For 8 crystals of space group Im-3m, the table gives the mean nearest-neighbour distance and density as calculated with EAM using LAMMPS. No calculation is needed for the mean atomic mass, which the formula fixes.

| crystal | mean nearest-neighbour distance (Å) | density (g/cm³) | mean atomic mass (u) |
|---|---|---|---|
| TiW7 | 2.7517 | 17.273 | 166.84 |
| Fe4Co3Pd | 2.4856 | 8.895 | 63.32 |
| CoW7 | 2.7239 | 17.956 | 168.23 |
| W3Mo5 | 2.7399 | 13.519 | 128.91 |
| Ta5W3 | 2.8083 | 17.730 | 182.03 |
| Au7W | 2.8212 | 18.763 | 195.33 |
| TaAu7 | 2.8392 | 18.376 | 194.97 |
| Ta7W | 2.8418 | 17.043 | 181.31 |

Of the crystals listed, Ta7W has the largest mean nearest-neighbour distance, at 2.8418 Å, and Fe4Co3Pd the smallest, at 2.4856 Å. In most cases, a crystal with a higher mean atomic mass also has a larger mean nearest-neighbour distance. Au7W has a higher mean atomic mass than Ta7W (195.33 u against 181.31 u). Its mean nearest-neighbour distance, at 2.8212 Å, is nevertheless smaller than the 2.8418 Å of Ta7W.